## Point defects in crystals that contain zirconium: calculated substitution energy and density of states near the Fermi level

The table lists the substitution energy and density of states near the Fermi level of 10 point defects in crystals that contain zirconium, as calculated with PBEsol in VASP 6.6.1.

| crystal | crystal structure | defect | substitution energy (eV) | DOS within 0.4 eV of the Fermi level (states/eV per atom) |
|---|---|---|---|---|
| ZrHf5 | P-6m2 | W-doped, cell of 24 atoms | 1.34 | 1.018 |
| Zr3CN | R3c | O-doped, cell of 30 atoms | −1.93 | 0.586 |
| ZrTiH2 | Pmmm | W-doped, cell of 32 atoms | 1.35 | 0.584 |
| Zr2InN | P6_3/mmc | Mo-doped, cell of 32 atoms | 2.30 | 0.427 |
| Zr2AlC | P6_3/mmc | S-doped, cell of 32 atoms | −1.02 | 0.411 |
| ZrAs | P6_3/mmc | Si-doped, cell of 32 atoms | 0.74 | 0.333 |
| Zr5HfN6 | P-1 | Ti-doped, cell of 24 atoms | 0.44 | 0.332 |
| ZrTiN2 | P-6m2 | Hf-doped, cell of 36 atoms | −0.14 | 0.290 |
| ZrHfN2 | P-6m2 | V-doped, cell of 36 atoms | 2.18 | 0.283 |
| ZrAl3 | I4/mmm | Ge-doped, cell of 32 atoms | 0.06 | 0.280 |

There is no clear tendency linking the density of states near the Fermi level to the substitution energy here.